For 11 crystals that contain bismuth, the density, mean nearest-neighbour distance and formation energy were calculated at the SevenNet-l3i5+D3(BJ) level using SevenNet. The results are collected in the following table. Note on the columns: the mean atomic mass is obtained from the formula, not from the calculations.

\begin{tabular}{lrrrr}
\hline
crystal & density (g/cm³) & mean atomic mass (u) & mean nearest-neighbour distance (Å) & formation energy (eV/atom) \\
\hline
NbBiTe4 (Imma) & 7.1 & 135.38 & 2.8502 & -0.224 \\
GeSnBi4Te8 (Cm) & 7.5 & 146.29 & 3.0322 & -0.230 \\
Bi2Te2Se (R-3m) & 7.9 & 150.43 & 3.0562 & -0.318 \\
Bi4Te4SO (P2/m) & 8.2 & 139.44 & 2.8743 & -0.389 \\
KBiS2 (R-3m) & 4.9 & 78.05 & 2.9199 & -0.951 \\
LiBiO3 (R-3c) & 7.2 & 52.78 & 1.9465 & -1.273 \\
LiBiO2 (R-3m) & 7.8 & 61.98 & 2.3510 & -1.420 \\
GaBiO3 (R3c) & 8.9 & 65.34 & 2.0277 & -1.602 \\
ScBiO3 (cubic perovskite) & 7.6 & 60.39 & 2.1900 & -2.133 \\
ScAl2BiO6 (I-42m) & 6.7 & 40.39 & 1.9695 & -2.674 \\
Y2NbBiO7 (Imma) & 6.4 & 53.79 & 2.1254 & -2.752 \\
\hline
\end{tabular}

The highest formation energy in the table belongs to NbBiTe4, with −0.224 eV/atom. The lowest belongs to Y2NbBiO7, with −2.752 eV/atom. As a rule, though not without exception, a crystal with a higher mean atomic mass also has a higher formation energy.

The trend does not hold for every pair. Bi2Te2Se has the higher mean atomic mass (150.43 u against 135.38 u), yet its formation energy is lower than that of NbBiTe4 (−0.318 eV/atom against −0.224 eV/atom). A further exception is GaBiO3. Its mean atomic mass is higher than that of LiBiO3 (65.34 u against 52.78 u), yet its formation energy is lower (−1.602 eV/atom against −1.273 eV/atom). The mean formation energy is −0.290 eV/atom over the 4 crystals that contain tellurium and −1.829 eV/atom over the rest.

Calculations of this type do not establish that all of these crystals can be made, and some have never been more than a model.